### Results for crystals of space group C2/m: volume per atom and bulk modulus

Listed below are the volume per atom and bulk modulus of 7 crystals of space group C2/m. All values were calculated at the MACE-MPA-0+D3(BJ) level, with MACE used throughout.

```
crystal,volume per atom (Å³),bulk modulus (GPa)
Bi2Sb2Te3S3,29.5,29.97
ZrTiZn2O6,12.7,134.23
ZnCd3Cl8,24.0,20.28
Mg4ZrTiO8,11.4,157.38
Sc5InN6,11.4,206.90
Li3AlGa2O6,8.6,156.26
La2LuAlO6,12.6,174.49
```

Among the crystals listed, the bulk modulus is highest for Sc5InN6, at 206.90 GPa, and lowest for ZnCd3Cl8, at 20.28 GPa. A larger volume per atom is, in most cases, accompanied by a lower bulk modulus. La2LuAlO6 goes against this: its volume per atom is larger than that of Li3AlGa2O6 (12.6 Å³ against 8.6 Å³), yet its bulk modulus is higher (174.49 GPa against 156.26 GPa). For the 4 entries that contain oxygen, the bulk modulus averages 155.59 GPa. The remaining entries average 85.72 GPa.

The possibility of making all of these crystals is not shown by these calculations, and some of the crystals exist only on paper.